Calculated minimum direct gaps for crystals that contain oxygen

Listed below are 12 crystals that contain oxygen with their minimum direct gaps, as calculated with rev-vdW-DF2 in VASP. The crystal structures had been relaxed beforehand with PBE+D3(BJ). Mean atomic masses were taken from the composition given by each formula and were not part of the calculated results.

```
crystal,structure,mean atomic mass (u),minimum direct gap (eV)
ZrMoTeO8,P3m1,40,3.224
MgSnO2,P4mm,44,1.936
Bi2SCl2O,P-4m2,89,1.552
PbGeO3,Cmcm,66,1.898
Bi2SI2O,P-4m2,120,1.538
PbO,Pbcm,112,2.270
ZnSnO2,P4mm,54,1.818
Bi2SBr2O,P-4m2,104,1.562
Ta2BiPS4O4,Cm,66,2.234
SnPbO3,Cmcm,75,2.019
CdSnO2,P4mm,66,1.078
SiPbO3,Cmcm,57,1.278
```

The minimum direct gap ranged from 1.078 eV for CdSnO2 to 3.224 eV for ZrMoTeO8. Between the minimum direct gap and the mean atomic mass, the table revealed no consistent tendency. The minimum direct gap was almost equal for PbO (2.270 eV) and Ta2BiPS4O4 (2.234 eV), whereas the mean atomic mass was distinctly different (112 u and 66 u). In the series Bi2SCl2O 1.552 eV, Bi2SBr2O 1.562 eV, Bi2SI2O 1.538 eV, replacing one element by the next down the same group did not shift the minimum direct gap in a single direction.